The table below lists the lattice parameter a and maximum atomic spin moment of 11 crystals of space group Pm-3m that contain carbon, calculated with PBEsol in GPAW.

| crystal | a (Å) | max. spin moment of an atom (μB) |
|---|---|---|
| Fe4C | 3.7323 | 3.00 |
| Mn3AlC | 3.7681 | 1.25 |
| Mn3GaC | 3.7721 | 1.31 |
| Mn3SnC | 3.8496 | 1.03 |
| TiCo3C | 3.7201 | 0.22 |
| Co3SnC | 3.7992 | 0.49 |
| Mn3GeC | 3.7540 | 0.95 |
| ZnFe3C | 3.7393 | 1.43 |
| Co3PbC | 3.8495 | 0.57 |
| MgCo3C | 3.7392 | 0.38 |
| Mn3ZnC | 3.7932 | 1.81 |

The lattice parameter a ranges from 3.7201 Å for TiCo3C to 3.8496 Å for Mn3SnC. The maximum atomic spin moment and the lattice parameter a appear to be unrelated in this table.